Sheets that contain sulfur: calculated energy above the bulk and minimum direct gap

Using PBE+D3(BJ) in VASP, we computed the energy above the bulk and minimum direct gap of 16 sheets that contain sulfur. The table summarizes what came out.

| crystal | form | energy above the bulk (J/m²) | minimum direct gap (eV) |
|---|---|---|---|
| As2Se2S | 2 layers | 0.5 | 0.927 |
| AgSO3F | single layer | 0.3 | 2.335 |
| Al2SeS | 2 layers | 0.3 | 2.527 |
| InSbTe2S | single layer | 0.4 | 0.857 |
| Ga4TeSe2S | single layer | 0.3 | 1.453 |
| PtSn2Se5S | single layer | 0.4 | 1.546 |
| NbReMo2S8 | single layer | 0.5 | 1.219 |
| ScAuSeS | single layer | 0.4 | 0.287 |
| Mo3SeS5 | single layer | 0.5 | 1.748 |
| Sb4SeS5 | single layer | 0.4 | 0.976 |
| Re2WMo2S10 | 2 layers | 0.5 | 0.354 |
| Ga8Se5S3 | single layer | 0.3 | 2.271 |
| W2SeS3 | 4 layers | 0.6 | 0.497 |
| ZnCdP2S6 | 2 layers | 0.3 | 2.464 |
| GeSnS4 | 3 layers | 0.3 | 1.094 |
| Sb2S2O | single layer | 0.7 | 0.318 |

- Sorting by minimum direct gap and by energy above the bulk gives broadly opposite orders, since crystals with a larger minimum direct gap tend to have a lower energy above the bulk.
- As2Se2S and ScAuSeS go against this tendency. The minimum direct gap of As2Se2S (0.927 eV) is larger than that of ScAuSeS (0.287 eV), yet its energy above the bulk (0.5 J/m²) is higher than the energy above the bulk of ScAuSeS (0.4 J/m²).
- The minimum direct gap spans a range from 0.287 eV for ScAuSeS up to 2.527 eV for Al2SeS.